The density of states near the Fermi level, Drude plasma energy and basal-plane product of resistivity and mean free path of crystals that contain calcium

For 10 crystals that contain calcium, the following table gives the density of states near the Fermi level, Drude plasma energy and basal-plane product of resistivity and mean free path. All values were calculated with r2SCAN, using the unnamed plane-wave code.

| crystal | structure | DOS within 0.2 eV of the Fermi level (states/eV per atom) | Drude plasma energy (eV) | basal-plane product of resistivity and mean free path (×10⁻¹⁶ Ω m²) |
|---|---|---|---|---|
| CaNi2Ge2 | I4/mmm | 0.591 | 5.338 | 9.0 |
| CaPd2Si2 | I4/mmm | 0.496 | 5.414 | 10.5 |
| CaAl2Ga2 | P-3m1 | 0.416 | 5.007 | 12.3 |
| CaZn5 | P6/mmm | 0.310 | 6.349 | 12.3 |
| CaNi2P2 | I4/mmm | 0.420 | 4.677 | 13.8 |
| CaPd2P2 | I4/mmm | 0.350 | 5.090 | 16.5 |
| CaAg2Ge2 | I4/mmm | 0.282 | 5.393 | 18.8 |
| CaSi2 | I4_1/amd | 0.247 | 4.070 | 19.3 |
| Ca2N | R-3m | 0.264 | 2.823 | 22.3 |
| CaGe2 | R-3m | 0.133 | 1.859 | 84.3 |

- By and large, the basal-plane product of resistivity and mean free path falls as the density of states near the Fermi level rises in this table, so that a higher density of states near the Fermi level usually means a smaller basal-plane product of resistivity and mean free path.
- The tendency has exceptions. One is CaNi2P2, which has a higher density of states near the Fermi level than CaZn5 (0.420 states/eV per atom against 0.310 states/eV per atom) but a basal-plane product of resistivity and mean free path of 13.8 ×10⁻¹⁶ Ω m², larger than the 12.3 ×10⁻¹⁶ Ω m² of CaZn5.
- Looking down the column for density of states near the Fermi level, we find the highest value for CaNi2Ge2 (0.591 states/eV per atom) and the lowest for CaGe2 (0.133 states/eV per atom).